# Crystals that contain arsenic: minimum direct gaps

For 11 crystals that contain arsenic, we calculated minimum direct gaps with PBEsol in FLEUR. The results are in the table. The relaxed structures come from r2SCAN. The column with mean atomic mass needs no calculation. The formula fixes it.

| crystal | structure | minimum direct gap (eV) | mean atomic mass (u) |
|---|---|---|---|
| Al3CuAs2Te2 | P-4m2 | 0.77 | 68.69 |
| Li2ScAsS4 | C2/m | 1.82 | 32.75 |
| AlGaInAs3 | P3m1 | 0.15 | 72.72 |
| KMgAs | P4/nmm | 1.19 | 46.11 |
| Al3SbAsP | Imm2 | 1.11 | 51.43 |
| CaAlAsO | P6_3mc | 2.31 | 39.50 |
| AlInAs2 | I-42d | 0.70 | 72.91 |
| B2SbAs | P-4m2 | 0.83 | 54.58 |
| Ga3AsP2 | I-4m2 | 1.24 | 57.67 |
| KSnAs | P6_3mc | 0.46 | 77.58 |
| AlIn2AsP2 | I-4m2 | 0.80 | 65.58 |

A larger minimum direct gap tends to go with a lower mean atomic mass. Not all crystals follow this. Ga3AsP2 has a larger minimum direct gap than Al3SbAsP, 1.24 eV against 1.11 eV. Its mean atomic mass, 57.67 u, is still higher than the 51.43 u of Al3SbAsP. The minimum direct gap is largest for CaAlAsO, with 2.31 eV, and smallest for AlGaInAs3, with 0.15 eV.